# Calculated mean nearest-neighbour distance and work function for sheets that contain tellurium

Using VASP 6.6.1 with PBEsol, I calculated the mean nearest-neighbour distance and work function of 9 sheets that contain tellurium, as listed below.

\begin{tabular}{lrr}
\hline
crystal & mean nearest-neighbour distance (Å) & work function (eV) \\
\hline
Pt2WTe6 & 2.6961 & 4.1 \\
V2PTe2 & 2.4804 & 4.5 \\
WSnTe4 & 2.7668 & 4.8 \\
HfTeSe & 2.7193 & 4.8 \\
Ga2GeTe4 & 2.7607 & 4.9 \\
HfTiTe2Se2 & 2.6354 & 5.0 \\
ZrTeSe & 2.7391 & 5.0 \\
SbTe2 & 2.9750 & 5.0 \\
TiTeSe & 2.5972 & 5.2 \\
\hline
\end{tabular}

I could not see any clear link between the mean nearest-neighbour distance and the work function in these results. TiTeSe had the largest work function in the table (5.2 eV), and Pt2WTe6 had the smallest work function (4.1 eV).